# Exercise: comparing density of states near the Fermi level, band gap and volume per atom across crystals of four elements

We start from a table of 8 crystals of four elements. For each one it gives the density of states near the Fermi level, band gap and volume per atom, as calculated with WC in GPAW 26.7.0. Measured band gaps are usually larger than those obtained with WC. Keep in mind that these calculations cannot show whether every crystal listed can actually be made, and some are known only on paper.

```json
[
  {"crystal": "Ta2NbCN2 (P-6m2)", "DOS within 0.2 eV of the Fermi level (states/eV per atom)": 0.40, "band gap (eV)": 0.0, "volume per atom (Å³)": 10.87},
  {"crystal": "Ni3Pd3Si2Ge (P-6)", "DOS within 0.2 eV of the Fermi level (states/eV per atom)": 0.25, "band gap (eV)": 0.0, "volume per atom (Å³)": 12.71},
  {"crystal": "FeNiPdPt (Pmmm)", "DOS within 0.2 eV of the Fermi level (states/eV per atom)": 0.88, "band gap (eV)": 0.0, "volume per atom (Å³)": 13.19},
  {"crystal": "VMoSi3Ge (Amm2)", "DOS within 0.2 eV of the Fermi level (states/eV per atom)": 0.36, "band gap (eV)": 0.0, "volume per atom (Å³)": 13.47},
  {"crystal": "Zr2HfTiN2 (Amm2)", "DOS within 0.2 eV of the Fermi level (states/eV per atom)": 0.50, "band gap (eV)": 0.0, "volume per atom (Å³)": 14.68},
  {"crystal": "ZrMoSi3Ge (Amm2)", "DOS within 0.2 eV of the Fermi level (states/eV per atom)": 0.40, "band gap (eV)": 0.0, "volume per atom (Å³)": 15.15},
  {"crystal": "CuSnPF (P4/mmm)", "DOS within 0.2 eV of the Fermi level (states/eV per atom)": 0.14, "band gap (eV)": 0.0, "volume per atom (Å³)": 16.90},
  {"crystal": "OsPbAsP (P3m1)", "DOS within 0.2 eV of the Fermi level (states/eV per atom)": 0.63, "band gap (eV)": 0.0, "volume per atom (Å³)": 23.66}
]
```

The density of states near the Fermi level does not follow the volume per atom in any clear way for these crystals. In this set, no crystal has a volume per atom above that of OsPbAsP (23.66 Å³), and none has one below that of Ta2NbCN2 (10.87 Å³).